Calculated values of the net spin moments per atom are reported for 9 crystals that contain copper. GPAW was used throughout, with PBE as the method. The crystal structures had been relaxed beforehand with PBEsol. The mean atomic mass is included for reference and is derived from the chemical formula rather than from the calculations.

```
crystal                mean atomic mass (u)  net moment per atom (μB)
TiCuPt (half-Heusler)                102.16                     0.306
CoCuAgSn (F-43m)                      87.26                     0.175
HfCrCuSe4 (P2/m)                      87.13                     0.426
Cs2CuO2 (I4/mmm)                      72.27                     0.199
CoCu3 (Cu3Au type)                    62.39                     0.301
CoNiCu (I4mm)                         60.39                     0.720
TiCu (CsCl type)                      55.71                     0.371
AlCoCu (Imma)                         49.82                     0.300
Ca2NiCuO6 (P4/mmm)                    29.84                     0.105
```

No consistent trend linking the mean atomic mass to the net spin moment per atom can be identified from the values listed. Of all entries, CoNiCu shows the largest net spin moment per atom (0.720 μB) and Ca2NiCuO6 the smallest (0.105 μB). A similar net spin moment per atom does not imply a similar mean atomic mass, as shown by TiCuPt (0.306 μB, 102.16 u) and CoCu3 (0.301 μB, 62.39 u).